### Volume per atom, formation energy and density of states near the Fermi level across crystals of space group I-4m2

We worked through 8 crystals of space group I-4m2 in SIESTA, computing the volume per atom, formation energy and density of states near the Fermi level of each with WC, and the results went into the table below.

```
crystal    volume per atom (Å³)  formation energy (eV/atom)  DOS within 0.2 eV of the Fermi level (states/eV per atom)
TiNbO4                    12.18                       -2.91                                                        0.6
ZrHf2NbN4                 11.37                       -1.99                                                        0.4
TiSi                      15.62                       -0.34                                                        0.4
GaGeBiSe4                 24.83                       -0.23                                                        0.3
In3SbN2                   21.25                        0.10                                                        0.3
Ge3SnPb2                  31.27                        0.20                                                        0.1
SiGe                      17.09                        0.25                                                        0.4
InSi                      21.15                        0.37                                                        0.5
```

Crystals whose density of states near the Fermi level was higher usually had a volume per atom that was smaller, with some exceptions. Take InSi and ZrHf2NbN4. InSi had a higher density of states near the Fermi level (0.5 states/eV per atom vs. 0.4 states/eV per atom) but a larger volume per atom (21.15 Å³ vs. 11.37 Å³), which went against the trend. Of all the crystals, Ge3SnPb2 had the largest volume per atom, 31.27 Å³, and ZrHf2NbN4 had the smallest volume per atom, 11.37 Å³.